Below, 19 germanium-doped crystals are listed together with their maximum gap near the Fermi level, distance to the site's neighbours and change in volume per atom. All values were obtained from calculations with r2SCAN in the unnamed code.

| crystal | crystal structure | defect | max. gap near the Fermi level (eV) | mean distance to neighbours (Å) | change in volume (%) |
|---|---|---|---|---|---|
| Cs2SiF6 | Fm-3m | Ge-doped, cell of 36 atoms | 7.63 | 1.8071 | 0.799 |
| Sr2NbAlO6 | Fm-3m | Ge-doped, cell of 40 atoms | 3.50 | 1.8851 | 0.476 |
| YAl3B4O12 | R32 | Ge-doped, cell of 40 atoms | 2.25 | 1.7356 | 2.741 |
| Al7GaP8 | Pm | Ge-doped, cell of 32 atoms | 1.75 | 2.4388 | 0.943 |
| BeSe | zinc blende | Ge-doped, cell of 54 atoms | 1.56 | 2.3098 | 0.316 |
| Zn2GaNO2 | Cmc2_1 | Ge-doped, cell of 36 atoms | 1.48 | 1.8342 | 0.765 |
| ScInCdO4 | R3m | Ge-doped, cell of 28 atoms | 1.43 | 1.9970 | -1.782 |
| AlGa3As2P2 | Cm | Ge-doped, cell of 32 atoms | 1.42 | 2.4707 | 0.831 |
| Ba3BPO3 | P6_3/mmc | Ge-doped, cell of 48 atoms | 1.35 | 3.4929 | 0.469 |
| AlIn3P4 | P-43m | Ge-doped, cell of 32 atoms | 1.21 | 2.4541 | 0.869 |
| AlAgTe2 | I-42d | Ge-doped, cell of 32 atoms | 1.15 | 2.5057 | -1.860 |
| CuPN2 | I-42d | Ge-doped, cell of 32 atoms | 0.89 | 2.1657 | 5.995 |
| Ag3AsS4 | Pmn2_1 | Ge-doped, cell of 32 atoms | 0.86 | 2.2249 | -0.366 |
| Ga2TeS2 | I4_1md | Ge-doped, cell of 30 atoms | 0.84 | 2.5163 | 0.458 |
| Y2ScInN4 | I-4m2 | Ge-doped, cell of 32 atoms | 0.69 | 2.3634 | 0.147 |
| In4AsP3 | P-43m | Ge-doped, cell of 32 atoms | 0.59 | 2.5953 | 0.706 |
| AlGaSbAs | Pmm2 | Ge-doped, cell of 32 atoms | 0.48 | 2.4679 | 0.083 |
| Zn3P2 | P4_2/nmc | Ge-doped, cell of 40 atoms | 0.38 | 2.4684 | 0.413 |
| Bi2SeO2 | I4/mmm | Ge-doped, cell of 25 atoms | 0.29 | 2.7477 | 7.916 |

A larger maximum gap near the Fermi level is in general accompanied by a smaller distance to the site's neighbours. An exception is formed by Ge-doped Ba3BPO3 and Ge-doped AlGaSbAs: Ge-doped Ba3BPO3 has the larger maximum gap near the Fermi level (1.35 eV against 0.48 eV), yet its distance to the site's neighbours is larger (3.4929 Å against 2.4679 Å). Values of maximum gap near the Fermi level extend from 0.29 eV, calculated for Ge-doped Bi2SeO2, up to 7.63 eV, calculated for Ge-doped Cs2SiF6.